Calculated mean nearest-neighbour distance and surface energy of films with (010) faces

The table lists the mean nearest-neighbour distance and surface energy of 17 films with (010) faces. All values were calculated with PET-MAD-S 1.6+D3(BJ) in UPET 0.3.1.

```
crystal         crystal structure    film  mean nearest-neighbour distance (Å)  surface energy (J/m²)
Y2ScAlN4(010)                C2/m   8.1 Å                                2.090                   2.60
AlGa3P2N2(010)                 Cm   8.8 Å                                2.004                   1.08
GaAlAs2(010)                   Cm   8.0 Å                                2.418                   0.83
ZrHfO4(010)                P2_1/m   6.9 Å                                1.989                   1.74
LaNbO4(010)                  C2/c  17.1 Å                                1.957                   1.18
Cd5Se2S3(010)                  Cm   6.3 Å                                2.507                   0.57
ZnCd2Te3(010)                Imm2   6.7 Å                                2.687                   0.44
Al2GaAs2P(010)                 Cm   4.0 Å                                2.336                   0.81
ZnSnAsP(010)                   Cc   4.1 Å                                2.390                   0.76
ZnCdSeS(010)               Pmc2_1   7.0 Å                                2.393                   0.54
Cd4SeS3(010)                   Cm   4.2 Å                                2.475                   0.46
InAgS2(010)                Pna2_1   8.2 Å                                2.443                   0.52
NaBiS2(010)                  Fdd2  11.6 Å                                2.658                   0.45
Sb2Te2Se(010)                C2/m   4.2 Å                                2.657                   0.25
In3Sb2P(010)                 Imm2  13.4 Å                                2.640                   0.56
AlGaSe3(010)                   Cm   5.7 Å                                2.363                   0.30
ZnGeN2(010)                Pna2_1  16.2 Å                                1.870                   2.09
```

ZnCd2Te3(010) has the largest mean nearest-neighbour distance here, 2.687 Å. ZnGeN2(010) has the smallest, 1.870 Å. Crystals with a higher surface energy mostly have a smaller mean nearest-neighbour distance. This is a tendency, not a strict rule. Cd5Se2S3(010) and AlGaSe3(010) do not fit the tendency. Cd5Se2S3(010) has a higher surface energy (0.57 J/m², against 0.30 J/m² for AlGaSe3(010)). Its mean nearest-neighbour distance is larger all the same (2.507 Å, against 2.363 Å).